For 8 crystals of three elements, the table gives density and volume per atom. Everything in it was computed with PET-OMAD-S in UPET 0.3.1. The mean atomic mass doesn't come out of the calculations at all. It is fixed by the formula.

```json
[
  {"crystal": "In2Ag2Bi (Cm)", "density (g/cm³)": 9.7, "volume per atom (Å³)": 22.500, "mean atomic mass (u)": 131},
  {"crystal": "Cd4CuPt (P4/mmm)", "density (g/cm³)": 9.6, "volume per atom (Å³)": 20.415, "mean atomic mass (u)": 118},
  {"crystal": "Hf5TiN6 (P4/mmm)", "density (g/cm³)": 12.8, "volume per atom (Å³)": 11.084, "mean atomic mass (u)": 85},
  {"crystal": "SrLi2Ga2 (I4/mmm)", "density (g/cm³)": 3.7, "volume per atom (Å³)": 21.446, "mean atomic mass (u)": 48},
  {"crystal": "Sc3InN4 (Pmmm)", "density (g/cm³)": 5.5, "volume per atom (Å³)": 11.509, "mean atomic mass (u)": 38},
  {"crystal": "YAlN2 (P-4m2)", "density (g/cm³)": 4.3, "volume per atom (Å³)": 13.825, "mean atomic mass (u)": 36},
  {"crystal": "Si3Ge3N8 (Imm2)", "density (g/cm³)": 5.4, "volume per atom (Å³)": 9.103, "mean atomic mass (u)": 30},
  {"crystal": "AlB3N4 (P3m1)", "density (g/cm³)": 3.4, "volume per atom (Å³)": 7.005, "mean atomic mass (u)": 14}
]
```

Broadly, the crystals with a higher mean atomic mass are the ones with a larger volume per atom, though there are exceptions. Hf5TiN6 doesn't fit that tendency. Its mean atomic mass is higher than that of YAlN2 (85 u against 36 u), yet its volume per atom is smaller (11.084 Å³ against 13.825 Å³). Of all the crystals listed, In2Ag2Bi has the largest volume per atom and AlB3N4 the smallest volume per atom: 22.500 Å³ and 7.005 Å³, respectively. Taking the 5 crystals that contain nitrogen as one group, their mean volume per atom is 10.505 Å³, while the other crystals average 21.454 Å³.